Using SIESTA with PBEsol+D3(BJ), the ionisation energy, mean nearest-neighbour distance, minimum direct gap and electron affinity were calculated for 8 films with (11-20) faces, and the results are collected in the table below.

| crystal | crystal structure | film | ionisation energy (eV) | mean nearest-neighbour distance (Å) | minimum direct gap (eV) | electron affinity (eV) |
|---|---|---|---|---|---|---|
| KBiS2(11-20) | R-3m | 6.2 Å | 4.2 | 2.84 | 0.79 | 3.389 |
| In2S3(11-20) | R-3c | 9.9 Å | 6.1 | 2.53 | 0.54 | 5.529 |
| ZnCdSe2(11-20) | R3m | 8.3 Å | 5.8 | 2.47 | 1.81 | 3.952 |
| Cd2HgS3(11-20) | P3m1 | 4.1 Å | 5.7 | 2.45 | 2.02 | 3.667 |
| MgHgS2(11-20) | R3m | 4.1 Å | 6.1 | 2.41 | 2.66 | 3.510 |
| CdZnS2(11-20) | P3m1 | 7.9 Å | 6.3 | 2.34 | 2.41 | 3.850 |
| Zn3Cd2S5(11-20) | R3m | 7.8 Å | 6.3 | 2.33 | 2.45 | 3.808 |
| MgZnO2(11-20) | P3m1 | 9.8 Å | 5.6 | 1.93 | 2.20 | 3.454 |

- As a rough trend, the mean nearest-neighbour distance is smaller for crystals whose minimum direct gap is larger.
- MgHgS2(11-20) departs from this tendency: its minimum direct gap is larger than that of MgZnO2(11-20) (2.66 eV against 2.20 eV), yet its mean nearest-neighbour distance is larger (2.41 Å against 1.93 Å).
- Of the crystals in the table, KBiS2(11-20) has the largest mean nearest-neighbour distance, at 2.84 Å, and MgZnO2(11-20) has the smallest mean nearest-neighbour distance, at 1.93 Å.